# Calculated distance to the site's neighbours and maximum gap near the Fermi level of point defects in crystals that contain antimony

For each of 17 point defects in crystals that contain antimony, we calculated the distance to the site's neighbours and maximum gap near the Fermi level with PBE, using the unnamed code, and the results are collected in the table below.

```
crystal	crystal structure	defect	mean distance to neighbours (Å)	max. gap near the Fermi level (eV)
Al2SbAs	P3m1	Te-doped, cell of 36 atoms	2.7854	0.22
Sb2Te2Se	–	Bi-doped, sheet, cell of 35 atoms	3.1340	0.31
Mg3SbAs	Pmm2	Li-doped, cell of 30 atoms	3.0148	0.34
Sb4Te3Se2S	–	As-doped, sheet, cell of 20 atoms	2.9469	0.40
AlGaSbAs	R3m	Si-doped, +0.8% biaxial strain in the (0001) plane, cell of 28 atoms	2.4743	0.41
GaSb3Te2Se4	–	P-doped, sheet, cell of 20 atoms	2.4035	0.60
Sb2Te3	–	Bi-doped, sheet, cell of 35 atoms	3.0277	0.62
KBa4Sb3O	Fmmm	La-doped, cell of 36 atoms	2.1622	0.70
BiSbTe2Se	–	Mg-doped, sheet, cell of 20 atoms	2.9095	0.75
ZnSb2O4	P4_2/mbc	Mn-doped, cell of 28 atoms	2.1688	0.80
PbSbClO2	Cmcm	In-doped, cell of 30 atoms	2.3459	0.94
Ag3SbS3	R3c	As-doped, cell of 42 atoms	2.3137	0.98
CaSb2O6	P-31m	4.17% N	2.0883	1.39
Na3SbSeS3	R3m	Sn-doped, cell of 32 atoms	2.4534	1.58
KSbO3	R-3	Ge-doped, cell of 40 atoms	1.9449	2.49
Sr3LiSbO6	R-3c	Zn-doped, cell of 44 atoms	2.2844	2.84
NaSb3F10	P6_3	As-doped, cell of 28 atoms	1.7905	4.91
```

At one end of the range is As-doped NaSb3F10, whose maximum gap near the Fermi level is largest in the table at 4.91 eV, and at the other end is Te-doped Al2SbAs, whose maximum gap near the Fermi level is smallest, at 0.22 eV. If you sort the table by distance to the site's neighbours, you will find that a larger distance to the site's neighbours generally means a smaller maximum gap near the Fermi level. Not every pair follows this pattern. Compare Sn-doped Na3SbSeS3 and La-doped KBa4Sb3O: Sn-doped Na3SbSeS3 has the larger distance to the site's neighbours, 2.4534 Å to 2.1622 Å, and still its maximum gap near the Fermi level, 1.58 eV, is larger than the 0.70 eV of La-doped KBa4Sb3O.